# Calculated mean nearest-neighbour distance, product of resistivity and mean free path and Drude plasma energy for crystals of two elements

All 6 crystals of two elements in the table were calculated in the unnamed plane-wave code with r2SCAN, and the mean nearest-neighbour distance, product of resistivity and mean free path and Drude plasma energy given are the resulting values.

| crystal | mean nearest-neighbour distance (Å) | resistivity × mean free path (×10⁻¹⁶ Ω m²) | Drude plasma energy (eV) |
|---|---|---|---|
| Al3Ni (Pmmm) | 2.6124 | 7.61 | 7.8 |
| Pd3Sn (I4/mmm) | 2.7984 | 11.00 | 6.4 |
| Zr3Mo2 (R-3m) | 2.7574 | 11.83 | 4.0 |
| AlCu (Pmmn) | 2.5021 | 12.24 | 6.6 |
| LaMg3 (Fm-3m) | 3.2478 | 17.45 | 4.1 |
| KSn (Cmcm) | 3.2832 | 39.80 | 2.5 |

A higher Drude plasma energy tends to go with a smaller mean nearest-neighbour distance, although not in every case. One exception is Al3Ni against AlCu: Al3Ni has the higher Drude plasma energy (7.8 eV against 6.6 eV), yet its mean nearest-neighbour distance is larger, at 2.6124 Å compared with 2.5021 Å.